This table gathers calculated values of the formation energy and lattice parameter a for 15 crystals with the Heusler structure. All of them come from PET-OMAD-S calculations run in UPET.

\begin{tabular}{lrr}
\hline
crystal & formation energy (eV/atom) & a (Å) \\
\hline
LuInAg2 & -0.323 & 6.822 \\
LiGa2Ir & -0.499 & 6.012 \\
LiAl2Pd & -0.640 & 6.047 \\
ZnCu2Pd & -0.182 & 5.873 \\
AlCu2Pt & -0.367 & 5.915 \\
LuInPd2 & -0.813 & 6.621 \\
LiIn2Rh & -0.442 & 6.424 \\
Li2AgSn & -0.320 & 6.403 \\
Hf2ZnRe & -0.286 & 6.511 \\
LiMg2Pt & -0.596 & 6.361 \\
TiTaMo2 & -0.112 & 6.328 \\
LiCd2Ru & 0.092 & 6.378 \\
HfInRh2 & -0.764 & 6.400 \\
LiTiPd2 & -0.536 & 6.081 \\
ScAlPd2 & -0.955 & 6.304 \\
\hline
\end{tabular}

No clear connection between the lattice parameter a and the formation energy can be seen in these results. If the crystals that contain palladium are taken separately, their 5 values of formation energy average −0.625 eV/atom, whereas the others average −0.362 eV/atom.